Calculated maximum gap near the Fermi level and defect formation energy for point defects in crystals that contain vanadium

None of the values in this table are measured. The maximum gap near the Fermi level and defect formation energy of these 13 point defects in crystals that contain vanadium come from r2SCAN calculations carried out in VASP 6.6.1.

```
crystal  crystal structure                                     defect  max. gap near the Fermi level (eV)  defect formation energy (eV)
VCu3Se4              P-43m               Cu vacancy, cell of 31 atoms                               0.973                           1.1
Mg2VO3                Immm  O vacancy (site 2 of 2), cell of 47 atoms                               2.112                           6.5
YVO4              I4_1/amd           H interstitial, cell of 37 atoms                               2.848                           0.8
NbVO5                   Cm         Nb-on-V antisite, cell of 28 atoms                               2.095                          -1.5
ZrVF6                Fm-3m           F interstitial, cell of 33 atoms                               1.840                          -2.7
CsVBr3            P6_3/mmc                V vacancy, cell of 29 atoms                               1.222                           1.5
VSO5                  P4/n  O vacancy (1-fold site), cell of 27 atoms                               1.517                           2.9
Ca2VO3                C2/m               Ca vacancy, cell of 47 atoms                               1.517                           3.1
LuVO4             I4_1/amd               Lu vacancy, cell of 35 atoms                               2.875                          16.7
TiVO3                  R3c               Ti vacancy, cell of 39 atoms                               0.220                           4.8
Li6VCl8              Fm-3m               Li vacancy, cell of 29 atoms                               1.956                           2.7
YV2InO8                I-4  V vacancy (site 2 of 2), cell of 23 atoms                               1.403                          15.9
BiVO4               I4_1/a               Bi vacancy, cell of 23 atoms                               1.478                           7.7
```

The maximum gap near the Fermi level runs from 0.220 eV for the Ti vacancy in TiVO3 up to 2.875 eV for the Lu vacancy in LuVO4. The defect formation energy and the maximum gap near the Fermi level of these crystals do not follow each other in any clear way.

Each defect is taken as neutral, and any atom added or removed is exchanged with the pure element.